Crystals with the zinc-blende structure: lattice parameter a, band gap and density

The lattice parameter a, band gap and density of 12 crystals with the zinc-blende structure follow. They were calculated with VASP, using LDA. The mean atomic mass is taken directly from the formula.

| crystal | a (Å) | band gap (eV) | density (g/cm³) | mean atomic mass (u) |
|---|---|---|---|---|
| InSb | 6.46 | 0.00 | 5.844 | 118.29 |
| TiB | 4.85 | 0.00 | 3.407 | 29.34 |
| AlP | 5.44 | 1.41 | 2.381 | 28.98 |
| CuI | 5.87 | 1.29 | 6.262 | 95.22 |
| AlAs | 5.63 | 1.31 | 3.787 | 50.95 |
| PbS | 6.48 | 0.44 | 5.843 | 119.63 |
| SiI | 6.69 | 0.00 | 3.431 | 77.49 |
| KF | 5.70 | 5.13 | 2.081 | 29.05 |
| AgI | 6.35 | 1.09 | 6.097 | 117.39 |
| AgO | 4.88 | 0.00 | 7.068 | 61.93 |
| MgS | 5.58 | 3.38 | 2.150 | 28.18 |
| CuS | 5.07 | 0.00 | 4.858 | 47.80 |

In most cases a higher mean atomic mass goes with a larger lattice parameter a. This is a tendency, not a law. Not every pair fits. For AgO the mean atomic mass is 61.93 u and the lattice parameter a is 4.88 Å. For KF they are 29.05 u and 5.70 Å. The lattice parameter a of AgO is smaller, although its mean atomic mass is higher. The lattice parameter a is largest for SiI, 6.69 Å, and smallest for TiB, 4.85 Å. With LDA, band gaps usually come out too small.